**Band gaps of crystals of space group R3**

The 14 crystals of space group R3 in the table are listed with their band gaps. These were obtained from calculations with revPBE in GPAW 26.7.0. The structures used here are those relaxed with PBE. The mean atomic mass requires no calculation beyond the formula.

```
crystal     band gap (eV)  mean atomic mass (u)
Li7TaO6             4.463                  23.3
Li2NbSbO6           2.703                  32.5
Sc2AlInO6           3.698                  32.8
KLiNb2O6            2.665                  32.8
AlGa3O6             3.074                  33.2
KLiTaNbO6           2.610                  41.6
Mn3FeSi4            0.000                  41.6
NbMn2AlS6           0.000                  42.2
NaLiHfWO6           2.794                  48.8
LaScAlBiO6          2.464                  51.6
Cu2MoSnS6           0.000                  53.4
ZrHfMo4N6           0.000                  61.5
Cu2MoSnSe6          0.000                  81.6
Cu2MoSnTe6          0.000                 110.7
```

The band gap tends to fall as the mean atomic mass rises. Compare LaScAlBiO6 with Mn3FeSi4: the mean atomic mass is 51.6 u and 41.6 u, so LaScAlBiO6 has the higher mean atomic mass. The band gap of LaScAlBiO6 (2.464 eV) is nevertheless larger than that of Mn3FeSi4 (0.000 eV). With mean atomic mass values of 41.6 u and 42.2 u, KLiTaNbO6 and NbMn2AlS6 are nearly alike in this respect, yet their band gap is 2.610 eV and 0.000 eV, respectively. For the 8 crystals that contain oxygen, the band gap averages 3.059 eV, compared with 0.000 eV for all others.